Crystals of space group P3m1 that contain nitrogen and their calculated density and lattice parameter a

Listed below are the density and lattice parameter a of 7 crystals of space group P3m1 that contain nitrogen. The numbers come from calculations with CHGNet 0.3.0 as the method and the chgnet package as the code. Mean atomic masses were worked out from the formulas and do not depend on the method of calculation.

```
crystal     density (g/cm³)  mean atomic mass (u)  a (Å)
AlBN2                 3.327                    16   2.85
AlGa2N3               5.089                    35   3.18
HfTi3Nb2N6            7.874                    49   3.07
Sc2AlGaN4             3.934                    30   3.30
ScAl2InN4             4.341                    34   3.31
TiNbVN3               6.545                    39   2.89
Al2GaN3               4.181                    28   3.16
```

The lattice parameter a spans from 2.85 Å for AlBN2 to 3.31 Å for ScAl2InN4. For this set of crystals, knowing the lattice parameter a says little about the mean atomic mass.